## Minimum direct gaps for a set of crystals that contain tin

The table lists 7 crystals that contain tin together with their minimum direct gaps, calculated with revPBE in GPAW 26.7.0. Before these calculations, the structures were relaxed with PBE+D3(BJ). No calculation enters the mean atomic mass, which is given by the formula of each crystal.

| crystal | structure | minimum direct gap (eV) | mean atomic mass (u) |
|---|---|---|---|
| HfSnSe3S | P3m1 | 1.0 | 94.36 |
| HfSn2Se3S3 | P3m1 | 1.2 | 83.22 |
| Hf2PtSnS8 | P2/m | 0.7 | 77.27 |
| ZrSn2Se3S3 | P3m1 | 1.2 | 73.53 |
| GeSn2Se3S3 | P3m1 | 0.8 | 71.46 |
| TiSn2Se3S3 | P3m1 | 0.3 | 68.71 |
| Hf2TiSnS8 | P2/m | 0.6 | 65.00 |

A higher mean atomic mass goes, as a rule, with a larger minimum direct gap. The tendency does not hold for HfSnSe3S and ZrSn2Se3S3. With a mean atomic mass of 94.36 u, HfSnSe3S exceeds ZrSn2Se3S3 (73.53 u), but the minimum direct gap of HfSnSe3S, 1.0 eV, is smaller than that of ZrSn2Se3S3, 1.2 eV.